Crystals of space group C2/m: net spin moment per atom and band gap

This entry collects net spin moment per atom and band gap for 11 crystals of space group C2/m. None of the values is measured: I calculated all of them in VASP with TPSS. Before these calculations I relaxed the crystal structures with a different method, PBE.

| crystal | net moment per atom (μB) | band gap (eV) |
|---|---|---|
| MnPtS2 | 0.000 | 0.3 |
| MnGeS2 | 0.000 | 0.3 |
| MnSnS2 | 0.000 | 0.2 |
| MnPbS2 | 0.000 | 0.5 |
| HfV2IrO8 | 0.082 | 0.0 |
| Ti4CrWN6 | 0.168 | 0.0 |
| MgFeS2O8 | 0.333 | 0.8 |
| CoIr2Ru | 0.351 | 0.0 |
| MnH4Cl2O2 | 0.556 | 2.3 |
| MnH4Br2O2 | 0.556 | 2.2 |
| FeCo | 2.203 | 0.0 |

The band gap changes direction along the series MnGeS2 0.3 eV, MnSnS2 0.2 eV, MnPbS2 0.5 eV, in which only one element moves down its group. Sorting the crystals by band gap brings no clear order into their net spin moment per atom.